Below are the mean nearest-neighbour distance, formation energy, minimum direct gap and effective electron mass of 6 crystals of space group I-4m2. Each value was computed with PW91 in SIESTA.

| crystal | mean nearest-neighbour distance (Å) | formation energy (eV/atom) | minimum direct gap (eV) | electron mass (mₑ) |
|---|---|---|---|---|
| Al3Sb2As | 2.62 | -0.3074 | 0.9 | 0.10 |
| Al3P2N | 2.19 | -0.7472 | 0.8 | 0.22 |
| Si9Ge | 2.39 | 0.0075 | 0.6 | 0.27 |
| LiCr4SbO8 | 2.02 | -2.0015 | 1.3 | 0.83 |
| LiCr4AsO8 | 2.00 | -1.9886 | 1.1 | 0.89 |
| Sc5Al2N7 | 2.04 | -1.7566 | 2.1 | 1.04 |

In most of the table, where the formation energy is higher, the minimum direct gap is smaller. The tendency does not hold for Al3Sb2As and Al3P2N. The formation energy of Al3Sb2As, -0.3074 eV/atom, is higher than that of Al3P2N, -0.7472 eV/atom, but its minimum direct gap, 0.9 eV, is larger than the 0.8 eV of Al3P2N.